The following table covers 16 crystals that contain titanium and gives their net spin moments per atom as calculated with HSE06 in VASP. A prior PBEsol relaxation fixes the structures used here. The formula alone sets the mean atomic mass, so this column is not a calculated result.

| crystal | structure | net moment per atom (μB) | mean atomic mass (u) |
|---|---|---|---|
| TiCrCN | Cm | 0.000 | 31.5 |
| HfTiMn2O6 | R3 | 0.000 | 43.2 |
| Ti3VO8 | C2/m | 0.083 | 26.9 |
| TiFe2BiO6 | R3 | 0.100 | 46.5 |
| Cs2TiInH6 | Fm-3m | 0.100 | 43.5 |
| TiRu2BiO6 | R3 | 0.100 | 55.5 |
| SrLiTiH6 | F-43m | 0.111 | 16.5 |
| Ti4NbCrN6 | P-3m1 | 0.156 | 35.0 |
| Hf2TiWO8 | Pmmm | 0.167 | 59.7 |
| TiVO4 | Cmmm | 0.167 | 27.1 |
| Sr2TiRuO6 | I4/m | 0.200 | 42.0 |
| Ti3MnS6 | R-3 | 0.306 | 39.1 |
| TiFeRuBiO6 | R3 | 0.500 | 51.0 |
| TiMoTe4 | P4/mmm | 0.511 | 109.0 |
| TiF2 | fluorite | 0.667 | 28.6 |
| SrEuTi2O6 | I-42m | 0.700 | 43.1 |

HfTiMn2O6 and SrEuTi2O6 agree closely in mean atomic mass at 43.2 u and 43.1 u, but their net spin moments per atom of 0.000 μB and 0.700 μB are clearly apart. These results do not tie the net spin moment per atom to the mean atomic mass in any consistent way.